## Films with (110) faces and their calculated density of states near the Fermi level and mean nearest-neighbour distance

For 9 films with (110) faces the table gives density of states near the Fermi level and mean nearest-neighbour distance. The numbers were calculated with PBE, run in GPAW 26.7.0.

| crystal | crystal structure | film | DOS within 0.2 eV of the Fermi level (states/eV per atom) | mean nearest-neighbour distance (Å) |
|---|---|---|---|---|
| Nb(110) | bcc | 9.4 Å | 1.34 | 2.7657 |
| K(110) | bcc | 14.9 Å | 0.90 | 4.5214 |
| Zr3SO2(110) | – | 8 Å, O at the surface | 0.95 | 2.1544 |
| In(110) | bcc | 5.4 Å | 0.65 | 3.2865 |
| WSiGe(110) | – | 12 Å, Ge at the surface | 0.63 | 2.5683 |
| Co2Cu(110) | I4/mmm | 9.0 Å | 0.96 | 2.4222 |
| AlCu2Mo(110) | P4/mmm | 5.9 Å | 0.69 | 2.5064 |
| LiInAg2(110) | Heusler | 4.7 Å | 0.61 | 2.8308 |
| MoSi2(110) | I4/mmm | 11.4 Å | 0.39 | 2.5604 |

K(110) has the largest mean nearest-neighbour distance in the table, 4.5214 Å, while Zr3SO2(110) has the smallest, 2.1544 Å. In this table, mean nearest-neighbour distance and density of states near the Fermi level show no clear relation.